### Table of density, formation energy and mean nearest-neighbour distance for crystals of space group P4/mmm that contain oxygen

We calculated the density, formation energy and mean nearest-neighbour distance of 12 crystals of space group P4/mmm that contain oxygen with SevenNet-l3i5 in SevenNet 0.13.0, and the table summarizes the results. The mean atomic mass is included for reference. It is fixed by the formula, not computed.

| crystal | density (g/cm³) | formation energy (eV/atom) | mean nearest-neighbour distance (Å) | mean atomic mass (u) |
|---|---|---|---|---|
| MgZnO2 | 5.1 | -2.0021 | 2.149 | 30.42 |
| Ce3ZrO8 | 6.8 | -3.3920 | 2.319 | 53.30 |
| Zr3SiO8 | 5.7 | -2.7651 | 2.151 | 35.81 |
| ZrHfGe2O6 | 6.1 | -2.0293 | 2.185 | 51.10 |
| SrZr2PbO6 | 6.4 | -2.7818 | 2.271 | 57.33 |
| Mg3HfSn2O9 | 5.3 | -1.8450 | 2.178 | 42.19 |
| NaLaTa2O7 | 6.3 | -2.8574 | 2.121 | 57.80 |
| Ba3HfNb2O9 | 7.0 | -2.9563 | 2.253 | 61.35 |
| SrHfTi2O6 | 6.5 | -2.7141 | 2.067 | 45.78 |
| Sr2NbInO6 | 5.6 | -2.4796 | 2.176 | 47.90 |
| Sr2CaRu3O9 | 5.9 | -1.7046 | 2.139 | 44.17 |
| SrLi2TaNbO7 | 5.5 | -2.7065 | 2.058 | 40.61 |

The formation energy and the density tend to move in opposite directions here: a higher formation energy usually comes with a lower density. Compare Sr2CaRu3O9 with SrLi2TaNbO7. Although Sr2CaRu3O9 has the higher formation energy (-1.7046 eV/atom versus -2.7065 eV/atom), its density of 5.9 g/cm³ is higher than the 5.5 g/cm³ of SrLi2TaNbO7. Looking at the formation energy column, the largest value is -1.7046 eV/atom for Sr2CaRu3O9 and the smallest is -3.3920 eV/atom for Ce3ZrO8.